We calculate the change in volume per atom and distance to the site's neighbours of 10 point defects in crystals that contain tungsten. We use PET-OMat-S and run the calculations in UPET 0.3.1. The table below shows the results.

```json
[
  {"crystal": "Li2WO4", "crystal structure": "spinel", "defect": "V-doped, cell of 28 atoms", "change in volume (%)": -1.834, "mean distance to neighbours (Å)": 1.75},
  {"crystal": "WSiC2", "crystal structure": "P3m1", "defect": "N-doped, cell of 32 atoms", "change in volume (%)": -0.875, "mean distance to neighbours (Å)": 1.95},
  {"crystal": "Ta3WC2", "crystal structure": "P3m1", "defect": "Ti-doped, cell of 24 atoms", "change in volume (%)": -0.459, "mean distance to neighbours (Å)": 2.15},
  {"crystal": "HfNbW2C3", "crystal structure": "R3m", "defect": "Mo-doped, cell of 28 atoms", "change in volume (%)": -0.840, "mean distance to neighbours (Å)": 2.16},
  {"crystal": "WC", "crystal structure": "WC type", "defect": "N-doped, cell of 36 atoms", "change in volume (%)": -0.144, "mean distance to neighbours (Å)": 2.21},
  {"crystal": "WMoSiC", "crystal structure": "Pmm2", "defect": "12.5% N, +0.5% biaxial strain in the (100) plane", "change in volume (%)": -0.059, "mean distance to neighbours (Å)": 2.23},
  {"crystal": "WSi2", "crystal structure": "I4/mmm", "defect": "10% Ni, −3.6% biaxial strain in the (001) plane", "change in volume (%)": 1.405, "mean distance to neighbours (Å)": 2.58},
  {"crystal": "W", "crystal structure": "bcc", "defect": "Fe-doped, cell of 32 atoms", "change in volume (%)": -0.838, "mean distance to neighbours (Å)": 2.74},
  {"crystal": "Al10WMo", "crystal structure": "P312", "defect": "3.33% Zn", "change in volume (%)": 0.002, "mean distance to neighbours (Å)": 2.79},
  {"crystal": "TiTa2WSi4", "crystal structure": "Pmm2", "defect": "Nb-doped, cell of 32 atoms", "change in volume (%)": 0.195, "mean distance to neighbours (Å)": 2.82}
]
```

The table shows a trend. The distance to the site's neighbours is usually larger in crystals whose change in volume per atom is larger. Fe-doped W has a change in volume per atom of -0.838 % and a distance to the site's neighbours of 2.74 Å. N-doped WC has a larger change in volume per atom, -0.144 %. Its distance to the site's neighbours, 2.21 Å, is nonetheless smaller. This pair goes against the trend. WSi2 with 10% Ni and Al10WMo with 3.33% Zn give one more counterexample. Here WSi2 with 10% Ni has the larger change in volume per atom: 1.405 % versus 0.002 %. But the distance to the site's neighbours of WSi2 with 10% Ni is 2.58 Å, and that value is smaller than the 2.79 Å of Al10WMo with 3.33% Zn. A similar change in volume per atom does not mean a similar distance to the site's neighbours. Mo-doped HfNbW2C3 has -0.840 % and Fe-doped W has -0.838 %, but the distance to the site's neighbours is 2.16 Å for Mo-doped HfNbW2C3 and 2.74 Å for Fe-doped W.